Band gaps of crystals that contain indium

For 7 crystals that contain indium I calculated the band gaps with rev-vdW-DF2 in VASP 6.6.1. The results are in the table that follows. All structures used here had already been relaxed with r2SCAN. Unlike the calculated columns, the mean atomic mass needs nothing beyond the formula.

```
crystal                mean atomic mass (u)  band gap (eV)
In6WO12 (R-3)                          56.0          2.023
Y3Sc2InN6 (P2/m)                       46.3          0.556
GaInP2 (P3m1)                          61.6          0.548
Y6Sc4GaInN12 (C2/m)                    44.4          0.468
In4Cu3Sn (P4mm)                        96.1          0.000
InCuSiO4 (I2_12_12_1)                  38.6          0.000
In2CdSnO6 (P-6m2)                      55.7          0.000
```

Within this table, the band gap does not follow the mean atomic mass in either direction. The mean atomic mass of In6WO12, 56.0 u, is close to that of In2CdSnO6, 55.7 u. Their band gaps are not close: 2.023 eV for In6WO12 and 0.000 eV for In2CdSnO6.

Calculations of this kind cannot tell me whether every crystal here can be made, and some are known only on paper.